Crystals that contain iodine: density and formation energy

This table gives calculated density and formation energy of 8 crystals that contain iodine. The calculations were done with PET-MAD-S 1.6 in UPET.

```
crystal,structure,density (g/cm³),formation energy (eV/atom)
NaTlPb2I6,P4/mmm,4.7,-0.853
CsSnIBr2,Amm2,4.2,-1.384
Cs2GaTlI3F3,R3m,4.7,-1.631
Cs3RbBa4I12,Pm,4.3,-2.130
K2Li3TlI3Br3,Cm,4.1,-1.612
CdPbI4,P4/mmm,5.9,-0.626
SrCaPI,P4/mmm,3.8,-1.432
La3SiI5,P-1,4.8,-1.626
```

Compared crystal by crystal, formation energy and density follow no recognizable pattern.

These results do not establish that all of the crystals can be synthesized, and some exist only as calculated structures.